### Crystals that contain cobalt: net spin moments per atom

This table gives net spin moments per atom for 20 crystals that contain cobalt. None of these values are measured. They come from PBEsol calculations carried out in GPAW. The crystal structures had been relaxed with PBE before these calculations. The mean atomic mass in the table is not a result of the calculations. It follows directly from the formula.

```
crystal          structure  mean atomic mass (u)  net moment per atom (μB)
CoNiPd2              P-6m2                  82.6                      0.83
Fe2Co2NiPt            P4mm                  80.6                      1.66
CoF2                rutile                  32.3                      1.00
Al3CoPtRu             P4mm                  72.7                      0.03
Mn3ZnGa2Co2N2         Fmmm                  51.6                      0.45
CoCu2Ag             P6/mmm                  73.5                      0.44
Fe2Co21B6            Fm-3m                  48.8                      1.00
ZnCo3C               Pm-3m                  50.8                      0.20
CoCu              I4_1/amd                  61.2                      0.82
ZrCo2          cubic Laves                  69.7                      0.00
Al4Co2WMo             Pmm2                  63.2                      0.11
Co5Cu                P-6m2                  59.7                      1.33
Co3Ni5B4              Amm2                  42.8                      0.15
Li2Co3NiO8             R3m                  27.0                      0.06
FeCo3               P4/mmm                  58.2                      1.87
Li2MnCo3O8             R3m                  26.7                      0.14
Fe3Co2Ni            P4/mmm                  57.3                      2.09
Co2PdIrGe2           P-6m2                  93.6                      0.39
CoCu               WC type                  61.2                      0.84
Ti6CoCu              P-6m2                  51.2                      0.00
```

The mean net spin moment per atom is 1.66 μB for the 4 crystals that contain iron and 0.42 μB for all others. In this table there is no clear relation between the net spin moment per atom and the mean atomic mass.